# Crystals of space group R3m, with calculated longitudinal speed of sound, shear modulus and transverse speed of sound

The table below gives longitudinal speed of sound, shear modulus and transverse speed of sound for 13 crystals of space group R3m, calculated with SevenNet-l3i5 using SevenNet. The mean atomic mass is included for reference. It follows from the formula and involves no calculation of the crystal.

```
crystal     longitudinal speed of sound (km/s)  shear modulus (GPa)  mean atomic mass (u)  transverse speed of sound (km/s)
Y2Sc2AlN5                                  7.9                   98                    36                              4.42
Zn3Ga2O6                                   6.2                   45                    39                              2.82
Lu2YAlN4                                   5.9                   91                    65                              3.24
ZrTaSiC                                    5.7                   81                    78                              3.06
ScInCdO4                                   5.7                   37                    48                              2.58
CaHfO2F2                                   5.6                   58                    48                              3.02
TaNbSiC                                    5.6                   81                    78                              2.96
SrHfO2F2                                   5.2                   49                    56                              2.67
AlIn4P5                                    5.2                   37                    64                              2.97
AlCoAg                                     5.1                   39                    65                              2.33
Ta5NbFe7                                   4.9                   72                   107                              2.40
Al4GaSb3P2                                 4.8                   25                    60                              2.55
InNiAg2Au                                  3.4                   17                   117                              1.25
```

Of the crystals listed, Y2Sc2AlN5 has the highest shear modulus (98 GPa) and InNiAg2Au the lowest (17 GPa). As a rule, the shear modulus is higher where the transverse speed of sound is higher. This is a tendency, not a strict law.

Compare AlIn4P5 with Ta5NbFe7. Although AlIn4P5 has the higher transverse speed of sound (2.97 km/s, against 2.40 km/s), its shear modulus of 37 GPa is lower than the 72 GPa of Ta5NbFe7. Compare TaNbSiC and AlIn4P5. Their transverse speeds of sound, 2.96 km/s and 2.97 km/s, are close, while their shear moduli are not: 81 GPa for TaNbSiC, 37 GPa for AlIn4P5. Of the crystals in the table, 3 contain indium. Their shear modulus averages 30 GPa, while the other crystals average 64 GPa.